Calculated values (PBE, CP2K) of the work function and density of states near the Fermi level are listed for 13 films that contain gold. The geometries used here come from a relaxation with PBEsol.

| crystal | crystal structure | film | work function (eV) | DOS within 0.2 eV of the Fermi level (states/eV per atom) |
|---|---|---|---|---|
| AuPt(110) | P4/mmm | 5.9 Å | 5.62 | 0.91 |
| K2Au3(100) | Immm | 7.3 Å | 3.17 | 0.35 |
| Li2Au5(100) | C2/m | 9.4 Å | 4.15 | 0.27 |
| Ti3Au(111) | Cu3Au type | 9.3 Å | 4.27 | 1.59 |
| AuSn4(001) | Ccce | 6.5 Å | 4.05 | 0.53 |
| Al4CuAu(100) | I422 | 6.1 Å | 4.54 | 0.46 |
| CuAu2Sn3(10-10) | P-3m1 | 11.1 Å | 4.31 | 0.45 |
| AuPd(110) | P4/mmm | 6.0 Å | 5.34 | 1.10 |
| InAuPdSn(11-20) | P3m1 | 6.3 Å | 4.41 | 0.50 |
| InAu3(100) | Pmmn | 4.7 Å | 4.75 | 0.38 |
| InAu(110) | – | 10 Å, Au at the surface | 4.70 | 0.34 |
| Ga4In2Au3(10-10) | P-3m1 | 7.7 Å | 4.18 | 0.45 |
| Zr2Hf2CuAu(100) | C2/m | 16.9 Å | 3.88 | 1.10 |

Range of the work function: from 3.17 eV for K2Au3(100) to 5.62 eV for AuPt(110). No clear link between work function and density of states near the Fermi level is visible here. The work function of Ti3Au(111), 4.27 eV, is close to that of CuAu2Sn3(10-10), 4.31 eV. Their densities of states near the Fermi level, 1.59 states/eV per atom and 0.45 states/eV per atom, are not.